**Volume per atom and Poisson's ratio in a set of crystals of space group P3m1**

The table below lists volume per atom and Poisson's ratio for 7 crystals of space group P3m1, calculated with r2SCAN+rVV10 in the unnamed code.

\begin{tabular}{lrr}
\hline
crystal & volume per atom (Å³) & Poisson's ratio \\
\hline
InGe2BiS5 & 22.6 & 0.32 \\
In2AsP & 26.8 & 0.30 \\
GeSeS & 21.4 & 0.26 \\
Mo4Te3Se4S & 22.1 & 0.21 \\
Bi5AsTe3Se3 & 31.0 & 0.25 \\
Al3As2P & 21.9 & 0.26 \\
In2SbP & 29.9 & 0.30 \\
\hline
\end{tabular}

Knowing the Poisson's ratio of a crystal here says little about its volume per atom. Averaged over the 3 crystals that contain sulfur, the volume per atom is 22.0 Å³. For the rest it is 27.4 Å³.